VASP 6.6.1 calculations at the PBE level gave the band gap, ionisation energy and electron affinity of 14 films with (10-10) faces shown in the table. The crystal structures had been relaxed with PBEsol before these calculations.

| crystal | crystal structure | film | band gap (eV) | ionisation energy (eV) | electron affinity (eV) |
|---|---|---|---|---|---|
| Ge(10-10) | P6_3/mmc | 13.9 Å, H-capped | 0.483 | 4.2 | 3.73 |
| Ge3Sn(10-10) | P-3m1 | 14.4 Å, H-capped | 0.163 | 4.2 | 4.05 |
| SiGe(10-10) | wurtzite | 13.6 Å, H-capped | 0.709 | 4.3 | 3.63 |
| SiGe2Sn(10-10) | P6_3mc | 7.1 Å, H-capped | 0.747 | 4.5 | 3.76 |
| SnC(10-10) | P6_3mc | 6.2 Å, H-capped | 2.134 | 4.6 | 2.49 |
| HgTe(10-10) | wurtzite | 12.0 Å | 0.401 | 4.8 | 4.41 |
| HgS(10-10) | P6_3mc | 7.2 Å | 0.419 | 5.0 | 4.61 |
| MgO(10-10) | – | 12 Å, Mg at the surface | 3.139 | 5.3 | 2.16 |
| CdTe(10-10) | P3_121 | 5.2 Å | 1.234 | 5.3 | 4.07 |
| AlInO3(10-10) | P6_3/mmc | 11.3 Å | 1.360 | 5.5 | 4.18 |
| ZnSe(10-10) | wurtzite | 10.3 Å | 1.769 | 5.6 | 3.84 |
| BN(10-10) | wurtzite | 4.4 Å | 4.534 | 5.7 | 1.19 |
| ZnS(10-10) | wurtzite | 13.1 Å | 2.333 | 5.9 | 3.60 |
| AgCl(10-10) | wurtzite | 7.3 Å | 1.490 | 6.1 | 4.65 |

Of the crystals in the table, 4 contain germanium. Their mean ionisation energy is 4.3 eV, while that of the others is 5.4 eV. There is a tendency for the band gap to be larger in crystals whose ionisation energy is higher. One exception is AgCl(10-10). Its ionisation energy is higher than that of MgO(10-10) (6.1 eV against 5.3 eV), but its band gap, 1.490 eV, is smaller than that of MgO(10-10), 3.139 eV.